**Crystals of space group R-3m that contain sulfur: bulk modulus, elastic constant C13 and elastic constant C44**

We calculated the bulk modulus, elastic constant C13 and elastic constant C44 of 14 crystals of space group R-3m that contain sulfur. The method was MACE-MPA-0+D3(BJ), and the program was MACE 0.3.16.

| crystal | bulk modulus (GPa) | C13 (GPa) | C44 (GPa) |
|---|---|---|---|
| Bi2S3 | 29.70 | 18.02 | 16.3 |
| Bi3SbS6 | 30.57 | 19.53 | 16.2 |
| Cs2HgS2O6 | 37.14 | 21.92 | 7.9 |
| MgAl2Se2S2 | 51.65 | 24.61 | 17.0 |
| Cs2ZnS2O6 | 46.58 | 24.86 | 15.7 |
| Cs2MgS2O6 | 45.18 | 25.97 | 19.2 |
| KBiS2 | 39.90 | 26.22 | 29.8 |
| KYS2 | 46.24 | 26.77 | 31.1 |
| Sn2SeS3 | 48.25 | 26.78 | 26.3 |
| Sn2TeS3 | 42.08 | 27.09 | 21.5 |
| KSbS2 | 43.26 | 31.14 | 27.6 |
| LiInS2 | 65.95 | 32.80 | 37.4 |
| CuInS2 | 65.00 | 45.78 | 2.9 |
| GaCuS2 | 81.25 | 51.46 | 6.5 |

Knowing the elastic constant C44 of a crystal in this table does not help predict its elastic constant C13. The elastic constant C44 of LiInS2 is the highest in this set, at 37.4 GPa. At the other end, CuInS2 has an elastic constant C44 of 2.9 GPa. Of the crystals listed, 3 contain potassium. These have a mean elastic constant C44 of 29.5 GPa, compared with 17.0 GPa for the remainder. Whether every crystal listed here can be made is not shown by these calculations. Some are known only on paper.